## Minimum direct gap, electron affinity, surface energy and ionisation energy of films with (0001) faces

Below you'll find minimum direct gap, electron affinity, surface energy and ionisation energy for 14 films with (0001) faces. These are calculated values. I used Quantum ESPRESSO 7.5 with PBE.

```
crystal	crystal structure	film	minimum direct gap (eV)	electron affinity (eV)	surface energy (J/m²)	ionisation energy (eV)
MgSnO3(0001)	R-3	4.8 Å	3.143	2.6	0.8	5.6
Cu3AgO2(0001)	R-3m	6.1 Å	1.082	4.4	0.2	5.4
SnO2(0001)	P3_221	10.6 Å	1.732	5.7	0.5	7.5
Lu2O3(0001)	P-3m1	5.8 Å	3.940	3.0	0.8	6.6
Li3Sb(0001)	P6_3/mmc	4.2 Å	1.251	1.8	0.4	3.1
LiTaO3(0001)	R-3	4.8 Å	4.522	2.1	0.2	6.6
TlMo3Te3(0001)	P6_3/m	9.2 Å	0.192	4.3	0.7	4.5
GeO2(0001)	P3_121	5.8 Å	2.059	6.1	1.5	8.2
TiC(0001)	P6_3/mmc	4.3 Å	1.012	3.6	1.6	4.4
Al2O3(0001)	R-3c	13.1 Å	4.733	1.8	1.5	6.5
Y2O3(0001)	P-3m1	5.9 Å	4.057	2.5	0.7	6.3
ScAl2N3(0001)	P-3m1	12.7 Å	2.917	1.4	0.7	4.1
ZnSnO3(0001)	R-3	4.8 Å	2.407	4.3	0.3	6.7
SiO2(0001)	P3_221	18.4 Å	3.806	4.6	2.2	8.4
```

There is no clear trend between surface energy and ionisation energy in these crystals.